Here you find 11 crystals that contain indium. For each of them, the minimum optical phonon frequency and maximum zone-centre phonon frequency without LO shift were calculated with r2SCAN in the unnamed plane-wave code, and the table shows the results.

| crystal | structure | min. optical phonon at Γ (cm⁻¹) | max. phonon at Γ, no LO shift (cm⁻¹) |
|---|---|---|---|
| AlGaIn2Te4 | I-42m | -34.5 | 315 |
| AlGaIn2AsP3 | Cm | 53.1 | 423 |
| Th2In | I4/mcm | 54.9 | 158 |
| Al5InAs6 | Pmm2 | 55.2 | 383 |
| InCu2BSe4 | I-4 | 59.8 | 518 |
| CuInS2 | I-42d | 72.0 | 320 |
| Sc2GaInN4 | P3m1 | 78.2 | 673 |
| Y3In2N5 | Immm | 86.0 | 587 |
| Sc3GaIn2N6 | R3 | 107.3 | 626 |
| Be2InCuS4 | I-42m | 109.6 | 547 |
| ScInN2 | P-3m1 | 117.5 | 572 |

In most cases, the crystals whose minimum optical phonon frequency is higher are also those whose maximum zone-centre phonon frequency without LO shift is higher. Be2InCuS4 and Sc2GaInN4 go against this tendency. The minimum optical phonon frequency is 109.6 cm⁻¹ for Be2InCuS4 and 78.2 cm⁻¹ for Sc2GaInN4, so it is higher for Be2InCuS4, but the maximum zone-centre phonon frequency without LO shift of Be2InCuS4 is lower: 547 cm⁻¹ compared with 673 cm⁻¹.

Averaged over the 3 crystals that contain aluminium, the minimum optical phonon frequency comes to 24.6 cm⁻¹. The other crystals average 85.7 cm⁻¹. The minimum optical phonon frequency is practically the same for Th2In (54.9 cm⁻¹) and for Al5InAs6 (55.2 cm⁻¹). Even so, the maximum zone-centre phonon frequency without LO shift of Th2In is 158 cm⁻¹ and that of Al5InAs6 is 383 cm⁻¹. A negative entry in this table is not a true negative frequency but an imaginary one. Its presence shows that the structure is not stable in this form.